Crystals of space group P-4m2, calculated density and volume per atom

Calculations with PET-OMat-S in UPET 0.3.1 gave the density and volume per atom shown here. The set covers 7 crystals of space group P-4m2.

| crystal | density (g/cm³) | volume per atom (Å³) |
|---|---|---|
| MgHgTe2 | 5.6 | 35.626 |
| MgMnTe2 | 4.2 | 33.204 |
| ZrSnTe4 | 6.1 | 32.452 |
| GaBAs2 | 5.2 | 18.512 |
| LuTaO4 | 10.3 | 11.250 |
| ZrTa2SiO8 | 7.8 | 10.794 |
| Cr3Fe3Ni2C2 | 7.3 | 10.604 |

A larger volume per atom usually goes with a lower density in this table. Not all pairs follow the trend. LuTaO4 has a larger volume per atom than Cr3Fe3Ni2C2 (11.250 Å³ vs. 10.604 Å³). Its density is higher, though: 10.3 g/cm³ vs. 7.3 g/cm³. LuTaO4 is denser than Cr3Fe3Ni2C2, although its volume per atom is larger. The reason is mass. The mean atomic mass of LuTaO4 is 70 u. For Cr3Fe3Ni2C2 it is 46 u. Density is mass over volume per atom. Among the 3 crystals that contain tellurium, the mean volume per atom is 33.761 Å³. Among the others it is 12.790 Å³. Top of the range in volume per atom: MgHgTe2, 35.626 Å³. Bottom: Cr3Fe3Ni2C2, 10.604 Å³.